### Computed values of density, volume per atom and bulk modulus for crystals that contain silver

Calculations with LDA in GPAW yield the density, volume per atom and bulk modulus of 7 crystals that contain silver, which the table collects.

```json
[
  {"crystal": "CaAgTeF", "structure": "P4/nmm", "density (g/cm³)": 6.372, "volume per atom (Å³)": 19.2, "bulk modulus (GPa)": 68},
  {"crystal": "CdAg", "structure": "CsCl type", "density (g/cm³)": 10.569, "volume per atom (Å³)": 17.3, "bulk modulus (GPa)": 115},
  {"crystal": "TaAg3", "structure": "Cu3Au type", "density (g/cm³)": 12.598, "volume per atom (Å³)": 16.6, "bulk modulus (GPa)": 162},
  {"crystal": "LiIn2AgTe4", "structure": "I-4", "density (g/cm³)": 5.679, "volume per atom (Å³)": 31.2, "bulk modulus (GPa)": 38},
  {"crystal": "BeGaAgS3", "structure": "P-1", "density (g/cm³)": 4.155, "volume per atom (Å³)": 18.8, "bulk modulus (GPa)": 63},
  {"crystal": "MgZnAg2", "structure": "Heusler", "density (g/cm³)": 8.169, "volume per atom (Å³)": 15.5, "bulk modulus (GPa)": 105},
  {"crystal": "AgPt3", "structure": "Cu3Au type", "density (g/cm³)": 19.288, "volume per atom (Å³)": 14.9, "bulk modulus (GPa)": 257}
]
```

In most cases, where the density is higher, the bulk modulus is higher too. The tendency does not hold for LiIn2AgTe4 and BeGaAgS3. Although LiIn2AgTe4 has a higher density (5.679 g/cm³, compared with 4.155 g/cm³), its bulk modulus is lower: 38 GPa against 63 GPa. With 19.288 g/cm³, AgPt3 has the highest density of all, while the density of BeGaAgS3, 4.155 g/cm³, is the lowest in the table.